This table lists 12 crystals that contain aluminium. For each one it gives the volume per atom and formation energy. All values were calculated with PBEsol in the unnamed plane-wave code.

| crystal | structure | volume per atom (Å³) | formation energy (eV/atom) |
|---|---|---|---|
| Na2Al3AgO6 | C2/m | 9.9 | -2.327 |
| Ti2AlN | P6_3/mmc | 12.9 | -1.292 |
| Al3CoNiPt | P4mm | 12.4 | -0.733 |
| TiAl2Ni | P4/mmm | 13.7 | -0.563 |
| AlGa2InSe6 | R3 | 22.0 | -0.521 |
| V2AlGaSe8 | C2 | 25.2 | -0.454 |
| BaAl2Ga2 | I4/mmm | 22.5 | -0.370 |
| TiAl | WC type | 16.2 | -0.255 |
| V12AlSn3 | Fm-3 | 14.4 | -0.127 |
| Al5Ga3Sb4As4 | Cm | 26.3 | -0.069 |
| AlI | NiAs type | 31.9 | -0.066 |
| Al5Cu | P2/m | 15.2 | -0.024 |

Now compare the volume per atom with the formation energy. A larger volume per atom mostly comes with a higher formation energy. The trend isn't perfect. Compare V2AlGaSe8 with Al5Cu. Volume per atom: 25.2 Å³ and 15.2 Å³. Formation energy: -0.454 eV/atom and -0.024 eV/atom. So V2AlGaSe8 has the larger volume per atom, but its formation energy is lower.

Same thing with AlGa2InSe6 and V12AlSn3. Look at volume per atom first. AlGa2InSe6 is at 22.0 Å³ and V12AlSn3 is at 14.4 Å³, so AlGa2InSe6 has the larger volume per atom. Now formation energy. AlGa2InSe6 is at -0.521 eV/atom and V12AlSn3 is at -0.127 eV/atom. So the formation energy of AlGa2InSe6 is lower. The formation energy runs from -2.327 eV/atom for Na2Al3AgO6 up to -0.024 eV/atom for Al5Cu.